### Computed maximum shift of a host atom, defect formation energy and outward shift of the neighbours for point defects in crystals that contain selenium

For 11 point defects in crystals that contain selenium, I ran rev-vdW-DF2 calculations in VASP 6.6.1 and collected the maximum shift of a host atom, defect formation energy and outward shift of the neighbours in the table below.

```
crystal    crystal structure                                                                 defect  max. shift of a host atom (Å)  defect formation energy (eV)  mean outward shift of neighbours (Å)
W2Se3S                Pmn2_1                       S-on-W antisite (next to 6 Se), cell of 24 atoms                           0.21                         4.476                                  0.05
W2TeSe2S                P3m1                      Te-on-Se antisite (site 1 of 2), cell of 24 atoms                           0.05                         0.830                                  0.04
SnBiSbSe4                R3m                                    Sn-on-Bi antisite, cell of 28 atoms                           0.11                         0.077                                 -0.01
ZnSnPbSe3               P3m1                                           Zn vacancy, cell of 23 atoms                           0.24                         0.899                                  0.14
WMo3Se7S                P3m1                       W-on-Se antisite (site 5 of 7), cell of 36 atoms                           0.13                         5.491                                 -0.12
WSe2                P6_3/mmc  W vacancy, +0.5% biaxial strain in the (0001) plane, cell of 23 atoms                           0.06                         4.611                                 -0.03
TiWTe2Se2               P3m1                                           Ti vacancy, cell of 23 atoms                           0.14                         3.164                                  0.05
CdSnTeSe                 R3m                                    Te-on-Se antisite, cell of 28 atoms                           0.12                         0.106                                  0.12
PtSeS                   P3m1                      Se-on-Pt antisite (next to 6 S), cell of 36 atoms                           0.16                         1.929                                  0.15
HfPtSe4                P-3m1                                           Hf vacancy, cell of 23 atoms                           0.05                         6.322                                 -0.01
Pt2SnSe6               P-3m1                                    Sn-on-Pt antisite, cell of 36 atoms                           0.19                         0.017                                  0.17
```

There is a tendency for the outward shift of the neighbours to be larger where the maximum shift of a host atom is larger. The trend breaks for the W-on-Se antisite in WMo3Se7S and the Te-on-Se antisite in W2TeSe2S. Although the W-on-Se antisite in WMo3Se7S has the larger maximum shift of a host atom of the two (0.13 Å and 0.05 Å), its outward shift of the neighbours is smaller, at -0.12 Å against 0.04 Å. A further exception is the S-on-W antisite in W2Se3S compared with the Se-on-Pt antisite in PtSeS. Its maximum shift of a host atom is larger (0.21 Å vs. 0.16 Å), while its outward shift of the neighbours is smaller (0.05 Å vs. 0.15 Å).

These are neutral defects, and the energies assume exchange of atoms with the pure elements.